# Crystals that contain sulfur, refractive index, minimum direct gap and effective electron mass

Calculated values of the refractive index, minimum direct gap and effective electron mass follow for 18 crystals that contain sulfur. The method is r2SCAN, and the program is the unnamed code.

```
crystal      structure  long-wavelength refractive index  minimum direct gap (eV)  electron mass (mₑ)
ZnCdSeS           Pmm2                             2.451                    1.462                 0.1
Y2CdS4          spinel                             2.350                    1.576                 0.3
Al2Cu2TeS3          C2                             2.598                    1.617                 0.3
Zn3CdSe2S2         R3m                             2.439                    1.792                 0.1
ZnAg2SiS4       Pmn2_1                             2.411                    1.851                 0.2
BeCdSeS           Pmm2                             2.398                    2.043                 0.2
GaAg2BS4           I-4                             2.582                    2.264                 0.2
GeSnS4             I-4                             2.280                    2.592                 0.4
Cs4Au6S5          P31m                             2.034                    2.600                 0.7
Be2AlCuS4        I-42m                             2.345                    2.740                 0.4
Na2BeSnS4          I-4                             2.108                    2.898                 0.4
MgZn4S5           Imm2                             2.248                    2.901                 0.2
KMg2InS4         I-42m                             2.032                    2.943                 0.3
SiS2            C222_1                             2.197                    3.098                 1.0
Mg2AlAgS4        I-42m                             2.107                    3.166                 0.3
BaNa2SiS4        I-42m                             1.988                    3.346                 0.5
Na2H6SeSO10         P1                             1.493                    4.808                 0.8
Li2SO4            Fddd                             1.559                    7.019                 0.6
```

A larger minimum direct gap generally goes with a lower refractive index. Compare GaAg2BS4 with Y2CdS4: the minimum direct gap is 2.264 eV and 1.576 eV, so GaAg2BS4 has the larger minimum direct gap. The refractive index of GaAg2BS4 (2.582) is nevertheless higher than that of Y2CdS4 (2.350). MgZn4S5 and Cs4Au6S5 deviate too: the larger minimum direct gap belongs to MgZn4S5 (2.901 eV, against 2.600 eV for Cs4Au6S5), but so does the higher refractive index (2.248, against 2.034).